Density, band gap and effective electron mass of crystals that contain potassium

Calculated density, band gap and effective electron mass of 13 crystals that contain potassium (PBE, VASP). The mean atomic mass column comes from the formula alone.

```
crystal      structure  mean atomic mass (u)  density (g/cm³)  band gap (eV)  electron mass (mₑ)
K5Ca2P3         I4/mmm                  36.9              1.9            0.5                0.20
K2La2Zr3O10     I4/mmm                  46.5              5.0            3.2                1.13
K2La2Hf3O10     I4/mmm                  61.9              6.7            3.4                1.56
KSbN2O8            R-3                  26.4              3.5            2.2                0.84
KAgSnF6          F-43m                  42.2              3.6            1.7                0.52
K2SnBr6          Fm-3m                  75.1              3.5            1.2                0.35
K5Sr2Sb3        I4/mmm                  73.6              2.9            0.5                0.15
K2La2Ti3O10     I4/mmm                  38.8              4.8            2.1                0.64
KTlBr2           P-3m1                 100.8              4.4            3.2                0.41
K2AgBi            Cmcm                  98.8              4.4            0.7                0.16
K4ZnAsP            R3m                  46.8              2.1            0.8                0.25
K2TaNbO6           R3m                  44.8              5.6            2.3                0.64
K2CaZrO4         F-43m                  34.2              2.1            1.5                0.53
```

K2La2Hf3O10 has the highest density (6.7 g/cm³), K5Ca2P3 the lowest density (1.9 g/cm³). Crystals with a higher density mostly have a larger band gap. The trend does not hold for K2AgBi and KSbN2O8. K2AgBi has the higher density, 4.4 g/cm³ against 3.5 g/cm³, but its band gap is smaller, 0.7 eV against 2.2 eV. Averaged over the 3 crystals that contain lanthanum, the density is 5.5 g/cm³. Over the others it is 3.4 g/cm³. In the series K2La2Ti3O10 4.8 g/cm³, K2La2Zr3O10 5.0 g/cm³, K2La2Hf3O10 6.7 g/cm³, one element moves down its group and the density rises at each step.